We computed the density, minimum direct gap and mean nearest-neighbour distance of 16 crystals that contain nitrogen with PBE+rVV10L in VASP. The values are listed below. The column with the mean atomic mass contains no calculated values. These follow from the formula of each crystal.

| crystal | density (g/cm³) | mean atomic mass (u) | minimum direct gap (eV) | mean nearest-neighbour distance (Å) |
|---|---|---|---|---|
| Ti2N2O (Cmc2_1) | 2.808 | 27.95 | 2.157 | 1.86 |
| GaN (wurtzite) | 5.967 | 41.87 | 1.730 | 1.96 |
| Sc2InN3 (P-3m1) | 5.724 | 41.13 | 2.092 | 2.27 |
| LuTaN2F2 (P-4m2) | 9.771 | 70.32 | 2.402 | 2.07 |
| Ge2N2O (Cmc2_1) | 4.491 | 37.85 | 2.800 | 1.80 |
| GaAlN2 (P3m1) | 4.655 | 31.18 | 2.700 | 1.92 |
| SrZn2N2 (P-3m1) | 5.979 | 49.28 | 0.454 | 2.25 |
| Ge3N4 (I-43d) | 5.657 | 39.13 | 1.704 | 1.86 |
| Sn3N4 (I-43d) | 6.540 | 58.88 | 0.280 | 2.07 |
| BN (NiAs type) | 3.801 | 12.41 | 5.105 | 1.76 |
| BN (zinc blende) | 3.473 | 12.41 | 8.787 | 1.57 |
| ScAlN2 (P3m1) | 3.320 | 24.99 | 3.164 | 1.95 |
| HfSiGe4N8 (R3m) | 6.818 | 43.51 | 1.532 | 1.95 |
| InAlN2 (P3m1) | 5.359 | 42.45 | 0.849 | 1.96 |
| AlBN2 (P-6m2) | 2.137 | 16.45 | 2.438 | 1.66 |
| Sc2AlN3 (P-3m1) | 4.213 | 26.49 | 1.822 | 2.17 |

In most cases, a larger mean nearest-neighbour distance goes together with a higher mean atomic mass. A comparison of Sc2AlN3 with HfSiGe4N8 runs against this tendency: Sc2AlN3 has a larger mean nearest-neighbour distance (2.17 Å against 1.95 Å), and yet its mean atomic mass, 26.49 u, is lower than the 43.51 u of HfSiGe4N8. At the two ends of the range in mean nearest-neighbour distance are Sc2InN3, with 2.27 Å, and BN (zinc blende), with 1.57 Å.